## Summary of net spin moment per atom and degree of spin polarisation near the Fermi level across crystals that contain molybdenum

This table holds net spin moment per atom and degree of spin polarisation near the Fermi level of 7 crystals that contain molybdenum, each computed with WC using SIESTA 5.4.2. Structures were relaxed beforehand with PBEsol.

| crystal | structure | net moment per atom (μB) | degree of spin polarisation (%) |
|---|---|---|---|
| Mn2PtMo | F-43m | 1.21 | 9.39 |
| MnMo | Cmmm | 0.69 | 39.70 |
| TiCr2MoN4 | P2/m | 0.51 | 24.98 |
| K2MoCl6 | Fm-3m | 0.22 | 100.00 |
| Fe2MoB4 | Immm | 0.20 | 64.79 |
| Co3Mo | P6_3/mmc | 0.19 | 1.06 |
| MnMoB8 | P2/m | 0.06 | 17.95 |

Knowing the net spin moment per atom of a crystal here says little about its degree of spin polarisation near the Fermi level. Of the entries, 3 contain manganese. Their net spin moment per atom averages 0.65 μB, that of the others 0.28 μB.